### Density, Young's modulus and formation energy computed for a set of crystals of space group Pm

We calculated density, Young's modulus and formation energy for 12 crystals of space group Pm. All values come from PET-OMat-S calculations carried out in UPET.

```
crystal         density (g/cm³)  Young's modulus (GPa)  formation energy (eV/atom)
CoIr                       16.1                    341                        0.05
Mg2ZnCdTe4                  4.5                     37                       −0.66
Ni3PdIr4Si5Ge3             10.2                    179                       −0.49
Ni3Pd3Si2Ge                 8.7                    142                       −0.53
Ni3PdSi4                    6.4                    161                       −0.47
Co3Mo3Si2GeSn               8.0                    124                       −0.11
Zr3HfNb2C3N3                8.3                    372                       −1.26
PdPt2RuSi4                  9.9                    198                       −0.65
YAlGa2N4                    5.0                    172                       −0.91
ScHf3Ti4Si8                 6.4                    219                       −0.77
AlGa5SbAs5                  4.9                     89                       −0.30
TaCo3Ni3Mo                 11.0                    280                       −0.18
```

As a rule, though not without exceptions, the Young's modulus is higher for crystals whose density is higher. The comparison of Ni3Pd3Si2Ge with ScHf3Ti4Si8 runs against the tendency: the density of Ni3Pd3Si2Ge is higher (8.7 g/cm³ against 6.4 g/cm³), whereas its Young's modulus is lower (142 GPa against 219 GPa). The highest Young's modulus in the table belongs to Zr3HfNb2C3N3 (372 GPa), the lowest to Mg2ZnCdTe4 (37 GPa).